Crystals of four elements and their mean nearest-neighbour distances

For 13 crystals of four elements we compute the mean nearest-neighbour distances with PBEsol, using GPAW, and collect the results in the table below. The calculations do not produce the mean atomic mass. We obtain it from the formula.

| crystal | mean nearest-neighbour distance (Å) | mean atomic mass (u) |
|---|---|---|
| Zn2GePbAs4 (C2) | 2.4744 | 88.8 |
| Sr2ZrPbO6 (Fm-3m) | 2.2343 | 57.0 |
| Zr2GeSnO8 (I-42m) | 1.9508 | 41.8 |
| Ca3Hf3Cd2C2 (P-4m2) | 2.4941 | 90.5 |
| ZrNb2MoN4 (P3m1) | 2.1982 | 53.6 |
| AlInCu2S4 (I-4) | 2.3050 | 49.6 |
| WSi2GeO8 (P3) | 1.6672 | 36.7 |
| Al2In2SeS3 (Pm) | 2.4390 | 57.3 |
| Cd4Ge3SnAs8 (C2) | 2.5014 | 86.6 |
| Co2NiPdGe4 (Pm) | 2.3535 | 71.7 |
| ScGeSbTe4 (F222) | 2.8905 | 107.1 |
| Cs2HfTiBr6 (P-3m1) | 2.8875 | 97.2 |
| Mg2AlGaAu4 (P-3m1) | 2.6985 | 116.6 |

A larger mean nearest-neighbour distance tends to go with a higher mean atomic mass in this table. Compare AlInCu2S4 with Sr2ZrPbO6. The mean nearest-neighbour distance of AlInCu2S4 is larger (2.3050 Å against 2.2343 Å), while its mean atomic mass is lower (49.6 u against 57.0 u).